**Mean nearest-neighbour distance, electron affinity, band gap and ionisation energy of sheets that contain hafnium**

The table below lists the mean nearest-neighbour distance, electron affinity, band gap and ionisation energy of 13 sheets that contain hafnium, calculated with PBEsol in VASP.

```
crystal     mean nearest-neighbour distance (Å)  electron affinity (eV)  band gap (eV)  ionisation energy (eV)
HfSnO4                                    2.088                   5.318           2.80                    8.12
Hf2SnO6                                   2.079                   4.629           3.44                    8.07
HfSnS4                                    2.537                   6.256           0.25                    6.50
ZrHf4TiS12                                2.488                   5.484           0.72                    6.20
ZrHf2PtS8                                 2.459                   5.370           0.83                    6.20
Zr2HfTiS8                                 2.472                   5.550           0.63                    6.18
HfSn3Se6S2                                2.637                   5.827           0.24                    6.07
Hf3SnSe2S6                                2.556                   6.041           0.00                    6.06
ZrHfSnSe5S                                2.608                   5.337           0.47                    5.81
HfMoSnS6                                  2.449                   5.490           0.25                    5.74
ZrHf2Se4S2                                2.581                   5.140           0.49                    5.63
Zr2HfSe6                                  2.659                   5.152           0.35                    5.50
Hf6Te5SeS6                                2.616                   4.986           0.21                    5.20
```

Hf2SnO6 came out with the largest band gap, 3.44 eV. At the other end, Hf3SnSe2S6 gave 0.00 eV. A larger mean nearest-neighbour distance mostly went together with a smaller band gap. Zr2HfSe6 and Hf3SnSe2S6 went against this trend. Zr2HfSe6 had the larger mean nearest-neighbour distance of the two (2.659 Å against 2.556 Å), yet its band gap was larger: 0.35 eV against 0.00 eV. The tendency also failed for ZrHf2Se4S2 compared with HfMoSnS6. The mean nearest-neighbour distance was larger for ZrHf2Se4S2, at 2.581 Å against 2.449 Å for HfMoSnS6, and yet the band gap of ZrHf2Se4S2, at 0.49 eV, was larger than the 0.25 eV of HfMoSnS6. A mean band gap of 0.41 eV was found for the 10 crystals that contain sulfur, compared with 2.20 eV for the remainder.